The table lists the distance to the site's neighbours and change in volume per atom of 6 point defects in crystals that contain magnesium, calculated with PET-OMAD-S+D3(BJ) in UPET 0.3.1.

```
crystal,crystal structure,defect,mean distance to neighbours (Å),change in volume (%)
SrMg2Bi2,P-3m1,8.33% Sn,2.8170,-0.159
MgZnCdTe3,P6_3mc,"Cl-doped, cell of 36 atoms",2.7531,-0.361
Mg2SeS,R3m,"Br-doped, cell of 32 atoms",2.6891,1.004
MgCdHg2Se4,Pmm2,"As-doped, cell of 32 atoms",2.5260,-0.262
MgGeP2,I-42d,"Sb-doped, cell of 32 atoms",2.4807,1.560
Mg2ZnCdO4,P3m1,6.25% Cl,2.3522,3.904
```

SrMg2Bi2 with 8.33% Sn has the largest distance to the site's neighbours in the table (2.8170 Å) and Mg2ZnCdO4 with 6.25% Cl the smallest (2.3522 Å). The distance to the site's neighbours tends to fall as the change in volume per atom rises. SrMg2Bi2 with 8.33% Sn and Cl-doped MgZnCdTe3 go against this: SrMg2Bi2 with 8.33% Sn has the larger change in volume per atom (-0.159 % against -0.361 %), yet its distance to the site's neighbours is larger (2.8170 Å against 2.7531 Å).